## Net spin moment per atom, degree of spin polarisation near the Fermi level and volume per atom of crystals that contain iron

Calculations with PBE in Quantum ESPRESSO gave net spin moment per atom, degree of spin polarisation near the Fermi level and volume per atom for 10 crystals that contain iron, as tabulated below.

```
crystal            structure  net moment per atom (μB)  degree of spin polarisation (%)  volume per atom (Å³)
TiFeAs                 P-62m                     0.429                             23.2                13.884
K2FeCuF6              P4/mmm                     0.456                             64.2                14.614
GaFeO3      cubic perovskite                     0.538                             10.4                10.400
FeNiC2O6                 R-3                     0.600                            100.0                 9.559
FeCu3                 P4/mmm                     0.673                             50.7                11.886
Ga2Fe3Co3C              P4mm                     0.812                             63.5                11.175
MnFeNi4Pt2              C2/m                     1.223                             41.6                12.674
Fe2Ni3                I4/mmm                     1.429                             55.3                11.216
Fe5Ni3Pt2               R-3m                     1.759                             77.5                12.856
Fe7Co                   Cmmm                     2.292                             18.0                11.496
```

Volume per atom is largest for K2FeCuF6 (14.614 Å³) and smallest for FeNiC2O6 (9.559 Å³). Across these crystals, net spin moment per atom and volume per atom vary without a clear connection. Calculated volumes with PBE usually exceed measured ones slightly. Densities are correspondingly slightly too low.